# Surface energy, density of states near the Fermi level and work function of films with (311) faces

The table below gives the surface energy, density of states near the Fermi level and work function of 9 films with (311) faces. All values were obtained from r2SCAN calculations carried out in VASP.

| crystal | crystal structure | film | surface energy (J/m²) | DOS within 0.2 eV of the Fermi level (states/eV per atom) | work function (eV) |
|---|---|---|---|---|---|
| Pd(311) | fcc | 8.2 Å | 1.80 | 1.988 | 4.985 |
| VIr3(311) | Cu3Au type | 6.9 Å | 3.41 | 0.992 | 4.782 |
| Ir(311) | fcc | 13.9 Å | 3.12 | 1.082 | 5.303 |
| Cu3Pt(311) | Cu3Au type | 6.6 Å | 1.92 | 0.363 | 4.809 |
| Al2Pd(311) | antifluorite | 5.3 Å | 1.68 | 0.629 | 4.483 |
| Ag(311) | fcc | 12.2 Å | 1.02 | 0.248 | 4.186 |
| Pt(311) | fcc | 7.1 Å | 2.00 | 1.568 | 5.711 |
| Al2Pt(311) | antifluorite | 7.1 Å | 1.86 | 0.496 | 4.521 |
| ThB6(311) | Pm-3m | 3.7 Å | 2.25 | 0.377 | 3.889 |

In general, the density of states near the Fermi level tends to be higher where the work function is larger. The comparison of Cu3Pt(311) with Al2Pd(311) runs counter to this trend. Although Cu3Pt(311) has the larger work function of the two (4.809 eV against 4.483 eV), its density of states near the Fermi level is lower (0.363 states/eV per atom against 0.629 states/eV per atom). The highest density of states near the Fermi level in the table is that of Pd(311) (1.988 states/eV per atom), and the lowest is that of Ag(311) (0.248 states/eV per atom).